**Computed density, transverse speed of sound and Poisson's ratio for selected crystals that contain carbon**

The values in the table were not taken from experiment but calculated with PET-OMAD-S in UPET: they gave the density, transverse speed of sound and Poisson's ratio of 17 crystals that contain carbon. We obtained the mean atomic mass from the formula of each crystal, not from the calculations.

| crystal | structure | density (g/cm³) | transverse speed of sound (km/s) | mean atomic mass (u) | Poisson's ratio |
|---|---|---|---|---|---|
| Hf4SiC | Imma | 11.2 | 1.765 | 125.7 | 0.343 |
| NbWC | Pmn2_1 | 12.4 | 3.224 | 96.3 | 0.290 |
| HfTa2C3 | Immm | 14.1 | 3.388 | 96.1 | 0.259 |
| HfTaC2 | P-6m2 | 13.8 | 3.356 | 95.9 | 0.254 |
| ZrTa2C3 | Immm | 11.8 | 3.616 | 81.5 | 0.264 |
| Hf3TiC4 | Pm-3m | 11.2 | 3.765 | 78.9 | 0.225 |
| ZrHfCN | Pm | 10.2 | 3.867 | 73.9 | 0.229 |
| ScTaC2 | R-3m | 9.1 | 4.320 | 62.5 | 0.200 |
| WSiC2 | Pm | 8.5 | 3.196 | 59.0 | 0.331 |
| Mo3PC2 | R32 | 8.2 | 4.499 | 57.1 | 0.261 |
| Nb5Al2C3 | R-3m | 6.7 | 4.056 | 55.5 | 0.236 |
| Nb2Ge3C5 | R3m | 6.0 | 3.627 | 46.4 | 0.306 |
| NbSiC2 | P3m1 | 4.9 | 3.722 | 36.3 | 0.343 |
| Si7Ge2C | Cm | 3.3 | 4.206 | 35.4 | 0.249 |
| V6BC3 | Amm2 | 6.5 | 5.555 | 35.2 | 0.221 |
| Li4Al3GaC4 | P-43m | 3.2 | 6.253 | 18.9 | 0.141 |
| NaC8 | Fddd | 2.1 | 6.618 | 13.2 | 0.209 |

As a rule, though not without exceptions, the crystals with the higher Poisson's ratio were those with the lower transverse speed of sound. This did not hold for Mo3PC2 and Hf3TiC4. Although the Poisson's ratio was higher for Mo3PC2 (0.261) than for Hf3TiC4 (0.225), the transverse speed of sound of Mo3PC2 (4.499 km/s) was higher than that of Hf3TiC4 (3.765 km/s). For the 4 entries that contain silicon, the mean Poisson's ratio came to 0.317, whereas the other entries gave 0.238.